Point defects in crystals that contain molybdenum: distance to the site's neighbours and substitution energy

For 9 point defects in crystals that contain molybdenum, the distance to the site's neighbours and substitution energy were calculated with MACE-MPA-0, using MACE 0.3.16, and the results are collected in the following table.

```json
[
  {"crystal": "HfMoAs4", "crystal structure": "Cm", "defect": "Zn-doped, cell of 36 atoms", "mean distance to neighbours (Å)": 2.9260, "substitution energy (eV)": 1.084},
  {"crystal": "TaMo4", "crystal structure": "I4/m", "defect": "Zr-doped, cell of 25 atoms", "mean distance to neighbours (Å)": 2.8037, "substitution energy (eV)": 0.456},
  {"crystal": "TiTaMo6", "crystal structure": "P4/mmm", "defect": "Mg-doped, cell of 32 atoms", "mean distance to neighbours (Å)": 2.7775, "substitution energy (eV)": 1.921},
  {"crystal": "Ru7Mo", "crystal structure": "Cmm2", "defect": "W-doped, cell of 32 atoms", "mean distance to neighbours (Å)": 2.7208, "substitution energy (eV)": -0.025},
  {"crystal": "WMoSi4", "crystal structure": "P2", "defect": "Nb-doped, cell of 36 atoms", "mean distance to neighbours (Å)": 2.6378, "substitution energy (eV)": -0.773},
  {"crystal": "MoSi2", "crystal structure": "I4/mmm", "defect": "Mn-doped, cell of 27 atoms", "mean distance to neighbours (Å)": 2.5819, "substitution energy (eV)": 0.816},
  {"crystal": "Nb2W2MoS10", "crystal structure": "–", "defect": "Se-doped, sheet, cell of 30 atoms", "mean distance to neighbours (Å)": 2.5749, "substitution energy (eV)": 0.319},
  {"crystal": "MoS2", "crystal structure": "–", "defect": "P-doped, sheet, cell of 36 atoms", "mean distance to neighbours (Å)": 2.4408, "substitution energy (eV)": 1.463},
  {"crystal": "MoB2", "crystal structure": "P6_3/mmc", "defect": "C-doped, cell of 48 atoms", "mean distance to neighbours (Å)": 1.7178, "substitution energy (eV)": 2.198}
]
```

Knowing the distance to the site's neighbours of a crystal in this table does not allow a reliable estimate of its substitution energy. The distance to the site's neighbours of Zr-doped TaMo4, 2.8037 Å, lies close to that of Mg-doped TiTaMo6, 2.7775 Å. The substitution energy, however, is 0.456 eV for Zr-doped TaMo4 and 1.921 eV for Mg-doped TiTaMo6. The largest distance to the site's neighbours is found for Zn-doped HfMoAs4 and the smallest for C-doped MoB2.